## Crystals of four elements: band gap and volume per atom

What follows is a table of 9 crystals of four elements. The band gap and volume per atom in it were calculated at the HSE06 level with VASP.

```
crystal,structure,band gap (eV),volume per atom (Å³)
MgAlSbTe,R3m,2.09,31.4
MgGa2SiAs4,I-4,1.31,23.1
KNaNb2O6,Pmma,2.92,12.4
Al4GaAs3P2,Imm2,2.09,21.8
AlSiCN,P3m1,4.44,10.3
ZnCu2GeSe4,I-4,1.19,22.1
AlCoNO,Pmc2_1,3.01,11.0
Zr2TiSnO8,C222,4.95,13.4
BeCdGe2As4,I-4,1.05,22.4
```

Of all the entries, AlSiCN has the smallest volume per atom (10.3 Å³), while MgAlSbTe has the largest (31.4 Å³). As a rough rule, crystals with a larger volume per atom here tend to have a smaller band gap, though not in every case.

Compare MgAlSbTe with ZnCu2GeSe4. Although MgAlSbTe has the larger volume per atom, 31.4 Å³ against 22.1 Å³, its band gap of 2.09 eV is larger than that of ZnCu2GeSe4, 1.19 eV. The mean volume per atom is 12.3 Å³ for the 3 crystals that contain oxygen and 21.9 Å³ for all the others.